### Results for crystals of space group I-4m2: density, volume per atom, minimum direct gap and formation energy

For 14 crystals of space group I-4m2, density, volume per atom, minimum direct gap and formation energy were calculated with PBEsol in the unnamed plane-wave code. The table sums up what came out.

```
crystal      density (g/cm³)  volume per atom (Å³)  minimum direct gap (eV)  formation energy (eV/atom)
SiGe9                   5.03                  22.5                     0.23                        0.01
SiGe4                   4.77                  22.2                     0.28                        0.01
AlIn4As3P2              4.96                  25.9                     0.37                       -0.24
Al2In3As5               4.95                  25.9                     0.34                       -0.28
Al2CuAsTe2              4.87                  25.4                     0.83                       -0.33
AlGa2In2P5              4.13                  22.2                     1.32                       -0.34
Al2In3N5                5.86                  13.3                     0.50                       -0.52
Mg2Zn2HgSe5             5.13                  25.1                     0.89                       -0.78
ZrHfSi2S8               3.91                  20.6                     1.75                       -1.07
TiGeO4                  4.63                  11.0                     2.66                       -2.39
Li2MgZrO4               4.07                   9.9                     3.28                       -2.77
LiLaNb2O7               5.02                  13.3                     1.84                       -2.88
NaLaTa2O7               6.57                  14.6                     2.51                       -2.98
Hf2TiSiO8               6.80                  11.4                     3.80                       -3.24
```

In most cases a higher formation energy goes along with a smaller minimum direct gap. Compare TiGeO4 with LiLaNb2O7: TiGeO4 has the higher formation energy, -2.39 eV/atom against -2.88 eV/atom, and still its minimum direct gap is larger, 2.66 eV against 1.84 eV. The largest minimum direct gap in the table belongs to Hf2TiSiO8, at 3.80 eV, and the smallest to SiGe9, at 0.23 eV.